Point defects in crystals that contain zirconium: gap between filled and empty levels and maximum atomic spin moment

For 8 point defects in crystals that contain zirconium, the gap between filled and empty levels and maximum atomic spin moment were calculated with revPBE, using SIESTA 5.4.2. The results are gathered in the table below. Before these calculations, the structures had been relaxed with another method, PBEsol.

```
crystal     crystal structure                            defect  gap between filled and empty levels (eV)  max. spin moment of an atom (μB)
ZrHf2TiO8                  Pm        Nb-doped, cell of 24 atoms                                      0.00                              0.40
BaZrO3                 I4/mcm                           16.7% N                                      0.00                              0.81
Zr3HfO8                  Amm2        La-doped, cell of 24 atoms                                      0.00                              0.12
ZrTiO4                  I-4m2        In-doped, cell of 30 atoms                                      0.01                              0.19
ZrHfSiGeO8                I-4      Hf vacancy, cell of 47 atoms                                      0.02                              0.49
ZrHf3O8                  Pmm2        Bi-doped, cell of 24 atoms                                      0.06                              0.17
ZrHfPb2O6                 R3m  H interstitial, cell of 31 atoms                                      0.25                              0.32
ZrHfO4                  P-4m2      Hf vacancy, cell of 23 atoms                                      0.26                              0.66
```

No clear connection between the maximum atomic spin moment and the gap between filled and empty levels can be seen among the crystals listed.